## Table of mean nearest-neighbour distance and Fermi velocity, crystals that contain tantalum

The table lists 10 crystals that contain tantalum with their mean nearest-neighbour distance and Fermi velocity, calculated with LAK in VASP. The mean atomic mass requires no calculation beyond the formula.

| crystal | structure | mean atomic mass (u) | mean nearest-neighbour distance (Å) | mean Fermi velocity (×10⁵ m/s) |
|---|---|---|---|---|
| TaCu | CsCl type | 122.2 | 2.7226 | 3.4 |
| TaSiC2 | P-4m2 | 58.3 | 1.9780 | 4.1 |
| TaNbSiC | R3m | 78.5 | 2.3360 | 4.9 |
| Ta3Mo | Fm-3m | 159.7 | 2.8684 | 5.7 |
| TaAl3 | Cmmm | 65.5 | 2.7388 | 6.0 |
| TaAl | WC type | 104.0 | 2.8793 | 6.5 |
| TaC | P6_3/mmc | 96.5 | 2.1500 | 6.6 |
| TaWCN | R3m | 97.7 | 2.1524 | 6.9 |
| ZrTaCN | R3m | 74.5 | 2.2475 | 7.3 |
| HfTaCN | R3m | 96.4 | 2.2419 | 7.7 |

In this set, the mean nearest-neighbour distance and the Fermi velocity appear unrelated. A clear difference in the Fermi velocity (3.4 ×10⁵ m/s against 6.0 ×10⁵ m/s) is found between TaCu and TaAl3, despite almost equal mean nearest-neighbour distances (2.7226 Å against 2.7388 Å).

Calculations of this kind do not show whether all of these crystals can be made. Some of them exist only on paper.